# Mean nearest-neighbour distance, density and effective electron mass of crystals of two elements

The mean nearest-neighbour distance, density and effective electron mass shown below for 8 crystals of two elements were calculated with rSCAN, with every run done in VASP.

| crystal | structure | mean nearest-neighbour distance (Å) | density (g/cm³) | electron mass (mₑ) |
|---|---|---|---|---|
| SiO2 | R32 | 1.6111 | 2.1 | 0.573 |
| Mg2C3 | Pnnm | 1.6663 | 2.3 | 0.465 |
| Ge3N4 | P6_3/m | 1.8331 | 5.3 | 0.257 |
| ZnO | zinc blende | 1.9735 | 5.7 | 0.179 |
| AlAs | wurtzite | 2.4552 | 3.7 | 0.309 |
| SiSn | zinc blende | 2.6096 | 4.5 | 0.141 |
| CdTe2 | Pa-3 | 2.8528 | 6.5 | 0.292 |
| K3Sb | P6_3/mmc | 3.5535 | 2.3 | 0.150 |

SiO2 and K3Sb mark the lower and upper limits of the mean nearest-neighbour distance, with 1.6111 Å and 3.5535 Å respectively. In this set, a larger effective electron mass generally comes with a smaller mean nearest-neighbour distance, although the relation is not strict. The trend has exceptions. AlAs has a larger effective electron mass than Ge3N4 (0.309 mₑ against 0.257 mₑ), yet its mean nearest-neighbour distance, 2.4552 Å, is larger than that of Ge3N4, 1.8331 Å.